### Results for crystals that contain lithium: maximum zone-centre phonon frequency without LO shift, Debye temperature and band gap

The table lists 9 crystals that contain lithium with their maximum zone-centre phonon frequency without LO shift, Debye temperature and band gap. All values were calculated with PBE in GPAW 26.7.0.

| crystal | structure | max. phonon at Γ, no LO shift (cm⁻¹) | elastic Debye temperature (K) | band gap (eV) |
|---|---|---|---|---|
| Li2LaAl | Heusler | 323.38 | 319 | 0.0 |
| Li2LaGa | Heusler | 318.48 | 274 | 0.0 |
| LiScSn | half-Heusler | 439.69 | 321 | 0.0 |
| Li2La | P6/mmm | 276.10 | 211 | 0.0 |
| LiCrRu2 | Heusler | 504.97 | 422 | 0.0 |
| LiAgCl2 | P4/mmm | 194.85 | 207 | 1.3 |
| LiInTe2 | I-42d | 309.87 | 157 | 1.4 |
| LiAl5S8 | F-43m | 458.67 | 481 | 2.2 |
| Li3SI | R3 | 477.69 | 286 | 3.6 |

The Debye temperature reaches its maximum for LiAl5S8 and its minimum for LiInTe2. The two values are 481 K and 157 K. A trend is visible. Crystals with a higher maximum zone-centre phonon frequency without LO shift mostly show a higher Debye temperature. Not every pair follows this. Li3SI has a maximum zone-centre phonon frequency without LO shift of 477.69 cm⁻¹, and LiScSn one of 439.69 cm⁻¹. The Debye temperature of Li3SI is lower, however, at 286 K compared with 321 K.